### Results for crystals that contain aluminium: longitudinal speed of sound, Poisson's ratio, estimated Vickers hardness and mean nearest-neighbour distance

The values in this table were calculated, not taken from elsewhere: longitudinal speed of sound, Poisson's ratio, estimated Vickers hardness and mean nearest-neighbour distance for 15 crystals that contain aluminium, from MACE-MPA-0 runs in MACE.

```
crystal                longitudinal speed of sound (km/s)  Poisson's ratio  estimated Vickers hardness (GPa)  mean nearest-neighbour distance (Å)
Al2In4B2Sb3As5 (Amm2)                               3.973           0.3426                              2.93                               2.4030
Al2BSb2As (Cm)                                      4.837           0.3213                              4.20                               2.3054
Al3As2P (P3m1)                                      6.518           0.3140                              5.62                               2.4275
Al4Ga2As5P (Cm)                                     5.677           0.3115                              5.21                               2.4504
AlInSbP (P-4m2)                                     4.573           0.3070                              3.88                               2.5538
Al2GaIn2P5 (Cm)                                     6.035           0.2999                              5.77                               2.4241
Al2Ga3SbP4 (R3m)                                    5.723           0.2966                              5.42                               2.3967
AlB5As2P4 (Cm)                                      7.754           0.2963                              9.53                               2.0165
AlGaIn2Sb4 (P3m1)                                   3.744           0.2942                              3.17                               2.7431
Al2Ga2InAsP4 (Cm)                                   6.010           0.2927                              6.01                               2.4064
AlGa2P3 (P3m1)                                      6.391           0.2886                              6.31                               2.3842
AlGa4As5 (Cm)                                       4.866           0.2882                              5.10                               2.4794
GaAlP2 (P3m1)                                       6.805           0.2859                              6.59                               2.3845
Al3Ga2InN6 (P31m)                                   7.789           0.2567                             14.72                               1.9353
AlGaB2N4 (P-42m)                                    9.747           0.2507                             20.72                               1.7075
```

The lowest Poisson's ratio belonged to AlGaB2N4 (0.2507) and the highest Poisson's ratio to Al2In4B2Sb3As5 (0.3426). There was a general tendency for a higher Poisson's ratio to go with a lower estimated Vickers hardness.

Al3As2P and AlGaIn2Sb4 did not fit this. The Poisson's ratio of Al3As2P was higher (0.3140 against 0.2942), but its estimated Vickers hardness was higher, 5.62 GPa against 3.17 GPa. For the 10 crystals that contain gallium, the Poisson's ratio averaged 0.2865, compared with 0.3162 for the remaining ones.